The table lists the formation energy, minimum direct gap and effective electron mass of 7 crystals of space group Cmcm, calculated with LAK in VASP 6.6.1.

| crystal | formation energy (eV/atom) | minimum direct gap (eV) | electron mass (mₑ) |
|---|---|---|---|
| MgHf2O5 | -3.702 | 5.4 | 0.50 |
| MgZr2O5 | -3.586 | 5.1 | 1.62 |
| BiPO4 | -2.194 | 4.7 | 0.57 |
| MgSn2O5 | -2.238 | 2.9 | 0.29 |
| TlPbI3 | -1.015 | 2.6 | 0.40 |
| BiPS4 | -0.346 | 1.9 | 0.69 |
| BiPSe4 | -0.106 | 0.9 | 0.77 |

At 5.4 eV, the minimum direct gap of MgHf2O5 is the largest. At 0.9 eV, that of BiPSe4 is the smallest. Crystals with a higher formation energy mostly have a smaller minimum direct gap.

BiPO4 and MgSn2O5 go against it. Although the formation energy of BiPO4 (-2.194 eV/atom) is higher than that of MgSn2O5 (-2.238 eV/atom), its minimum direct gap (4.7 eV) is larger than the 2.9 eV of MgSn2O5. For the 4 crystals that contain oxygen, the mean minimum direct gap is 4.5 eV. For the rest it is 1.8 eV.